This entry covers 9 crystals that contain molybdenum. Their maximum zone-centre phonon frequency without LO shift, minimum optical phonon frequency, density and mean nearest-neighbour distance were calculated with PBEsol, using the unnamed plane-wave code.

\begin{tabular}{lrrrrr}
\hline
crystal & structure & max. phonon at Γ, no LO shift (cm⁻¹) & min. optical phonon at Γ (cm⁻¹) & density (g/cm³) & mean nearest-neighbour distance (Å) \\
\hline
CoCuAgMo & F-43m & 222.1 & 165 & 10.23 & 2.5812 \\
AgIrRuMo & P3m1 & 262.4 & 67 & 13.98 & 2.6652 \\
ScNbMo2 & P2/m & 286.2 & 131 & 8.14 & 2.7400 \\
Ti3MoSi4 & Pmmm & 407.2 & 68 & 5.17 & 2.5608 \\
Zr2MoN & P6\_3/mmc & 509.0 & -38 & 7.81 & 2.4223 \\
WMo3N4 & P-3m1 & 610.3 & 94 & 11.12 & 2.1498 \\
Nb3Mo3C2N4 & P-3m1 & 657.6 & 96 & 8.54 & 2.1907 \\
Nb3MoN4 & P-6m2 & 658.8 & 115 & 8.69 & 2.1750 \\
WMoO6 & P4/nmm & 1044.2 & -427 & 5.60 & 1.8099 \\
\hline
\end{tabular}

The maximum zone-centre phonon frequency without LO shift tends to fall as the mean nearest-neighbour distance rises. Some crystals do not follow this. ScNbMo2 and CoCuAgMo do not fit the tendency. The mean nearest-neighbour distance is 2.7400 Å for ScNbMo2 and 2.5812 Å for CoCuAgMo. The maximum zone-centre phonon frequency without LO shift is 286.2 cm⁻¹ for ScNbMo2 and 222.1 cm⁻¹ for CoCuAgMo, so the maximum zone-centre phonon frequency without LO shift of ScNbMo2 is higher.

Phonon frequencies with a minus sign are imaginary frequencies. The presence of an imaginary frequency indicates that the structure is not stable in its current form.